The numbers below are calculated, not measured: volume per atom and density for 9 crystals of three elements, obtained with PBE in the unnamed plane-wave code. Only the mean atomic mass is not a result of the calculations, since it is just the formula weight divided by the number of atoms.

| crystal | structure | volume per atom (Å³) | density (g/cm³) | mean atomic mass (u) |
|---|---|---|---|---|
| Be3GeF2 | R-3m | 11.46 | 3.3 | 22.94 |
| YAl5N6 | P31m | 11.69 | 3.6 | 25.65 |
| FeBiO4 | Cmmm | 12.36 | 7.4 | 54.80 |
| Ga4BAs3 | R3m | 20.97 | 5.1 | 64.31 |
| Ga3AlAs4 | P-43m | 23.64 | 4.7 | 66.98 |
| Pd2PtSe6 | P-3m1 | 21.06 | 7.7 | 97.97 |
| ZnCd2Te3 | P4/mmm | 32.66 | 5.7 | 112.17 |
| CsSnI3 | cubic perovskite | 49.33 | 4.3 | 126.46 |
| HfSn2Te6 | P-31m | 33.36 | 6.5 | 131.28 |

- On the whole, mean atomic mass and volume per atom rise together here. Where the mean atomic mass is higher, the volume per atom is usually larger as well.
- For Pd2PtSe6 and Ga3AlAs4, the mean atomic mass is 97.97 u and 66.98 u, and the volume per atom is 21.06 Å³ and 23.64 Å³. Here the crystal with the higher mean atomic mass has the smaller volume per atom, against the tendency.
- The volume per atom ranges from 11.46 Å³ for Be3GeF2 up to 49.33 Å³ for CsSnI3.

Keep in mind that volumes from PBE tend to be a little larger than measured ones, which makes the densities a little too low.